Here we look at 6 crystals of space group R3. Their density and shear modulus were calculated with SevenNet-0, using SevenNet 0.13.0, and are given in the table.

```
crystal      density (g/cm³)  shear modulus (GPa)
HfZn2GeO6               7.32                 81.3
Cd2Ge2N3Cl3             4.96                 19.6
Li2HfWO6                7.09                 74.3
CsKGeH6O6               3.34                  6.1
FeRuBi2O6               8.46                 27.1
Co4Se3S5                5.90                 49.9
```

- The density ranges from 3.34 g/cm³ for CsKGeH6O6 up to 8.46 g/cm³ for FeRuBi2O6.
- Crystals with a higher shear modulus mostly also have a higher density.
- One case that goes against this is Li2HfWO6 compared with FeRuBi2O6. With a shear modulus of 74.3 GPa against 27.1 GPa, Li2HfWO6 has the higher shear modulus, but its density of 7.09 g/cm³ is lower than the 8.46 g/cm³ of FeRuBi2O6.
- The 3 crystals that contain germanium have a mean density of 5.21 g/cm³, compared with 7.15 g/cm³ for the others.